Below you will find 8 crystals of two elements, each with its mean nearest-neighbour distance, formation energy, shear modulus and bulk modulus. These numbers were calculated, not measured: the method is PET-MAD-S 1.6, and the program is UPET.

```
crystal     structure  mean nearest-neighbour distance (Å)  formation energy (eV/atom)  shear modulus (GPa)  bulk modulus (GPa)
AgAu3      Cu3Au type                               2.9245                     −0.0308                23.38                 113
AuPt3      Cu3Au type                               2.8191                      0.0525                42.37                 197
ZnAl7            R-3m                               2.7890                      0.0054                33.33                  84
GeSn         wurtzite                               2.6614                      0.0322                27.33                  51
NbAs           I4_1md                               2.6203                     −0.7892                85.87                 155
Ga2Pt    antifluorite                               2.5757                     −0.6275                 9.05                 109
LiCl        rock salt                               2.5601                     −2.0827                22.96                  35
LaB6            Pm-3m                               1.8832                     −0.6082                90.97                 126
```

Crystals with a higher formation energy mostly have a larger mean nearest-neighbour distance as well. Here is one case that does not fit: the formation energy is 0.0322 eV/atom for GeSn and −0.0308 eV/atom for AgAu3, while the mean nearest-neighbour distance is 2.6614 Å for GeSn and 2.9245 Å for AgAu3, so GeSn has the smaller mean nearest-neighbour distance of the two. Of all the crystals in the table, AuPt3 has the highest formation energy, 0.0525 eV/atom, and LiCl has the lowest, −2.0827 eV/atom.